Computed density, formation energy and mean nearest-neighbour distance for crystals that contain zinc

For 9 crystals that contain zinc we calculated the density, formation energy and mean nearest-neighbour distance with PET-OMat-S, using UPET 0.3.1. The results are collected in the table below.

```
crystal      structure  density (g/cm³)  formation energy (eV/atom)  mean nearest-neighbour distance (Å)
Zn6TeSe3S2          P2              5.4                       -0.52                                2.464
Zn5HgTe6            Pm              5.8                       -0.41                                2.689
Mg2ZnN2          P-3m1              4.1                       -0.31                                2.141
ZnInAsSe           R3m              5.2                       -0.43                                2.532
K2ZnTe2           Ibam              3.6                       -0.89                                3.054
Sr2ZnBi2          Ibam              6.3                       -0.68                                3.038
ZnGeN2            R-3m              7.0                        0.18                                2.102
Ba2ZnN2         I4/mmm              5.3                       -0.48                                2.160
ZnCd2Se3    I2_12_12_1              5.9                       -0.52                                2.617
```

The density spans a range from 3.6 g/cm³ for K2ZnTe2 up to 7.0 g/cm³ for ZnGeN2. Knowing the formation energy of a crystal in this set does not tell you much about its density.